Density, net spin moment per atom and volume per atom of crystals of space group Im-3m

This table covers density, net spin moment per atom and volume per atom for 9 crystals of space group Im-3m. The numbers come from calculations. They were run in Quantum ESPRESSO with PBE.

| crystal | density (g/cm³) | net moment per atom (μB) | volume per atom (Å³) |
|---|---|---|---|
| MnIn4 | 7.07 | 0.000 | 24.2 |
| Au7Mo | 16.94 | 0.470 | 18.1 |
| MnAl4 | 3.04 | 0.000 | 17.8 |
| MnGa4 | 6.31 | 0.000 | 17.6 |
| FeAu7 | 17.07 | 0.406 | 17.4 |
| Mn3Zn4Cu | 7.50 | 0.000 | 13.6 |
| Fe5Mo3 | 9.00 | 1.192 | 13.1 |
| MnAl3Ni4 | 6.34 | 0.496 | 12.1 |
| Fe7Ni | 8.00 | 2.335 | 11.7 |

The top value of the volume per atom belongs to MnIn4: 24.2 Å³. The bottom value belongs to Fe7Ni: 11.7 Å³. A larger volume per atom mostly goes with a smaller net spin moment per atom. The link is not strict. An exception is Au7Mo compared with Mn3Zn4Cu. Its volume per atom is larger: 18.1 Å³ versus 13.6 Å³. Its net spin moment per atom is larger: 0.470 μB versus 0.000 μB.

PBE tends to overestimate volumes slightly. This makes its densities slightly too low.